**Maximum shift of a host atom, outward shift of the neighbours, density of states near the Fermi level and defect formation energy in a set of point defects in crystals that contain titanium**

The values in the following table are maximum shift of a host atom, outward shift of the neighbours, density of states near the Fermi level and defect formation energy for 8 point defects in crystals that contain titanium, all computed with PBEsol in VASP.

| crystal | crystal structure | defect | max. shift of a host atom (Å) | mean outward shift of neighbours (Å) | DOS within 0.4 eV of the Fermi level (states/eV per atom) | defect formation energy (eV) |
|---|---|---|---|---|---|---|
| Ti3Al5 | Pmmm | Ti-on-Al antisite (site 1 of 4), cell of 32 atoms | 0.0 | -0.013 | 0.7 | 0.1 |
| Ti3MoSi4 | Pm | Ti vacancy (site 1 of 3), cell of 31 atoms | 0.2 | -0.140 | 0.5 | 2.7 |
| TiAlGa | I4_1md | Ti-on-Al antisite (next to 2 Al, 6 Ga and 4 Ti), cell of 24 atoms | 0.1 | -0.002 | 0.5 | 0.3 |
| ZrTiNO | R3m | Ti-on-Zr antisite, cell of 28 atoms | 0.1 | -0.071 | 0.4 | 0.0 |
| Sr2TiNbO6 | P4/mmm | O vacancy (next to 2 Ti), cell of 29 atoms | 0.1 | 0.061 | 0.3 | 6.1 |
| HfTiN2 | P-6m2 | N vacancy, cell of 35 atoms | 0.1 | 0.042 | 0.3 | 3.3 |
| Ba2TiTaO6 | P4/mmm | O vacancy (next to 1 Ta and 1 Ti), cell of 29 atoms | 0.0 | 0.038 | 0.3 | 6.5 |
| TiTaSi4 | F222 | Ti-on-Ta antisite, cell of 36 atoms | 0.0 | -0.026 | 0.3 | -0.4 |

Crystals with a larger outward shift of the neighbours tend to have a higher defect formation energy as well, though not in every case. Compare the Ti-on-Al antisite in Ti3Al5 and the Ti vacancy in Ti3MoSi4: outward shift of the neighbours -0.013 Å and -0.140 Å, defect formation energy 0.1 eV and 2.7 eV. Here the crystal with the larger outward shift of the neighbours has the lower defect formation energy, against the trend.

The O vacancy in Ba2TiTaO6 has the highest defect formation energy here, at 6.5 eV, and the Ti-on-Ta antisite in TiTaSi4 the lowest, at -0.4 eV. Averaged over the 3 crystals that contain oxygen, the defect formation energy is 4.2 eV. For the rest it is 1.2 eV. The defect energies are for neutral defects, with atoms exchanged with the pure elements.